Using LDA calculations run in VASP, the change in volume per atom, density of states near the Fermi level, substitution energy and distance to the site's neighbours were determined for 9 copper-doped crystals. The results are shown below.

\begin{tabular}{lrrrrrr}
\hline
crystal & crystal structure & defect & change in volume (\%) & DOS within 0.4 eV of the Fermi level (states/eV per atom) & substitution energy (eV) & mean distance to neighbours (Å) \\
\hline
CoNi3Si8 & Pmmm & Cu-doped, cell of 24 atoms & 1.7 & 0.2 & 2.1 & 2.364 \\
CoSi2 & fluorite & Cu-doped, cell of 24 atoms & 1.1 & 0.3 & 1.5 & 2.365 \\
Co3Ni2Si10 & C2/m & Cu-doped, cell of 30 atoms & 0.7 & 0.2 & 1.7 & 2.359 \\
LaNiBN & P4/nmm & Cu-doped, cell of 32 atoms & 0.5 & 0.4 & 0.9 & 2.146 \\
Fe7Co & Im-3m & Cu-doped, cell of 32 atoms & 0.2 & 1.1 & 0.6 & 2.415 \\
Mg2PtSi & P6\_3/mmc & Cu-doped, cell of 32 atoms & -0.3 & 0.2 & 2.6 & 2.408 \\
LiAg7 & Fm-3m & Cu-doped, cell of 32 atoms & -1.1 & 0.3 & 0.3 & 2.767 \\
Al4Ni2AgRu & P4/mmm & Cu-doped, cell of 32 atoms & -1.4 & 0.4 & -0.6 & 2.505 \\
MgAg2 & Immm & Cu-doped, cell of 27 atoms & -1.7 & 0.3 & 0.9 & 2.806 \\
\hline
\end{tabular}

The change in volume per atom and the distance to the site's neighbours broadly move in opposite directions. Where the change in volume per atom is larger, the distance to the site's neighbours is usually smaller. Comparing Cu-doped CoNi3Si8 with Cu-doped LaNiBN shows a departure from the tendency: Cu-doped CoNi3Si8 has the larger change in volume per atom (1.7 % versus 0.5 %) but the larger distance to the site's neighbours (2.364 Å versus 2.146 Å). The distance to the site's neighbours ranges from 2.146 Å for Cu-doped LaNiBN to 2.806 Å for Cu-doped MgAg2. Averaged over the 3 crystals that contain silver, the distance to the site's neighbours is 2.693 Å, compared with 2.343 Å for the others. Defect energies are stated for neutral defects, with atoms exchanged with the pure elements.